# Computed Fermi velocity and density of states near the Fermi level in crystals that contain platinum

This table gives calculated values of the Fermi velocity and density of states near the Fermi level for 21 crystals that contain platinum. The calculations used LDA as implemented in GPAW. The geometries come from an earlier relaxation with PBE.

| crystal | mean Fermi velocity (×10⁵ m/s) | DOS within 0.2 eV of the Fermi level (states/eV per atom) |
|---|---|---|
| Ca2ZnPt (Amm2) | 4.8 | 0.564 |
| FePt (P4/mmm) | 4.8 | 0.702 |
| AlCuPt2 (P4/mmm) | 5.9 | 0.195 |
| Al2CoPt (P4/mmm) | 4.8 | 0.489 |
| Al2PtRh (P4/mmm) | 6.0 | 0.412 |
| Pt3W (I4/mmm) | 4.1 | 0.721 |
| Zr2ZnPt (P4mm) | 4.1 | 0.628 |
| Al3Pt (C2/m) | 8.0 | 0.327 |
| TiCoCuPt (P4mm) | 2.2 | 0.503 |
| MnPt3 (Cu3Au type) | 3.6 | 0.893 |
| MnPtAs (half-Heusler) | 6.1 | 0.282 |
| CuAgPtIr (P3m1) | 2.9 | 1.196 |
| Mn2ZnPt (P4mm) | 2.7 | 0.696 |
| NiPt (I4_1/amd) | 2.4 | 1.631 |
| MnFeNiPt (Pmmm) | 2.7 | 1.283 |
| Ti2ZnPt (P4mm) | 3.2 | 0.637 |
| Hf2ZnPt (P4mm) | 4.0 | 0.596 |
| ScPt3 (Cu3Au type) | 3.8 | 0.717 |
| PtGe2 (P6/mmm) | 5.7 | 0.723 |
| Ni3Pt (Cu3Au type) | 2.4 | 1.746 |
| VPt2 (Immm) | 4.4 | 0.725 |

- The density of states near the Fermi level ranges from 0.195 states/eV per atom for AlCuPt2 to 1.746 states/eV per atom for Ni3Pt.
- The Fermi velocity and the density of states near the Fermi level broadly move in opposite directions: where the Fermi velocity is higher, the density of states near the Fermi level is mostly lower.
- One counterexample is VPt2, whose Fermi velocity of 4.4 ×10⁵ m/s is higher than that of TiCoCuPt (2.2 ×10⁵ m/s), although its density of states near the Fermi level, 0.725 states/eV per atom, is higher than the 0.503 states/eV per atom of TiCoCuPt.
- A steady fall in density of states near the Fermi level is seen in Ti2ZnPt 0.637 states/eV per atom, Zr2ZnPt 0.628 states/eV per atom, Hf2ZnPt 0.596 states/eV per atom, where one element moves down its group and the rest stays unchanged.